Distance to the site's neighbours and density of states near the Fermi level for nickel-doped crystals

The table below lists 9 nickel-doped crystals with their distance to the site's neighbours and density of states near the Fermi level. All values were calculated with r2SCAN+rVV10 in the unnamed code.

```
crystal  crystal structure                      defect  mean distance to neighbours (Å)  DOS within 0.4 eV of the Fermi level (states/eV per atom)
Sn                 diamond  Ni-doped, cell of 32 atoms                            2.451                                                       0.26
Ta2Si               I4/mcm  Ni-doped, cell of 24 atoms                            2.571                                                       0.52
WSi2                I4/mmm  Ni-doped, cell of 27 atoms                            2.587                                                       0.15
CaRh2          cubic Laves  Ni-doped, cell of 24 atoms                            2.588                                                       0.87
V3Cu2               I4/mmm  Ni-doped, cell of 25 atoms                            2.673                                                       0.75
AlCuPt2             P4/mmm  Ni-doped, cell of 32 atoms                            2.673                                                       0.29
AlPt3               I4/mcm  Ni-doped, cell of 32 atoms                            2.706                                                       0.52
Ti                     hcp  Ni-doped, cell of 36 atoms                            2.833                                                       1.14
Nb3Pt                Pm-3n  Ni-doped, cell of 32 atoms                            2.835                                                       1.04
```

The distance to the site's neighbours ranges from 2.451 Å for Ni-doped Sn up to 2.835 Å for Ni-doped Nb3Pt. If you compare pairs of crystals, the one with the larger distance to the site's neighbours mostly also has the higher density of states near the Fermi level.

An example that breaks the pattern: Ni-doped AlPt3 (distance to the site's neighbours 2.706 Å, density of states near the Fermi level 0.52 states/eV per atom) and Ni-doped CaRh2 (distance to the site's neighbours 2.588 Å, density of states near the Fermi level 0.87 states/eV per atom). Although the distance to the site's neighbours of Ni-doped AlPt3 is larger, its density of states near the Fermi level is lower. Averaged over the 3 crystals that contain platinum, the distance to the site's neighbours is 2.738 Å, compared with 2.617 Å for the rest.